### Comparison of crystals of space group P4/nmm by density and minimum direct gap

For 19 crystals of space group P4/nmm, the table gives the density and minimum direct gap. These are calculated values, obtained with r2SCAN in the unnamed plane-wave code.

\begin{tabular}{lrr}
\hline
crystal & density (g/cm³) & minimum direct gap (eV) \\
\hline
ThSeO & 9.418 & 1.2 \\
ThAgPO & 9.206 & 0.5 \\
GaInN2 & 7.914 & 1.6 \\
YInN2 & 7.022 & 1.2 \\
LaBiTe2O & 6.944 & 0.9 \\
BaSrZrHfO6 & 6.798 & 3.9 \\
LaZnSbO & 6.618 & 0.2 \\
InAlN2 & 6.604 & 2.4 \\
Cd2SeS & 6.437 & 1.1 \\
LaMnSbO & 6.355 & 1.1 \\
KLaHfO4 & 6.343 & 4.0 \\
CaMgBiF & 5.423 & 1.2 \\
CsMgBi & 5.239 & 1.1 \\
LaHS & 5.217 & 0.4 \\
LiLaTiO4 & 4.985 & 2.9 \\
RbMgBi & 4.901 & 0.9 \\
KLaTiO4 & 4.847 & 3.0 \\
NaZnP & 3.555 & 1.2 \\
KMgP & 2.096 & 2.4 \\
\hline
\end{tabular}

Of all entries, KLaHfO4 has the largest minimum direct gap (4.0 eV) and LaZnSbO has the smallest minimum direct gap (0.2 eV). Within this table, the minimum direct gap and the density look unrelated.

A word of caution: whether all of these crystals can be made is not something these calculations show. Some of them have never left the paper.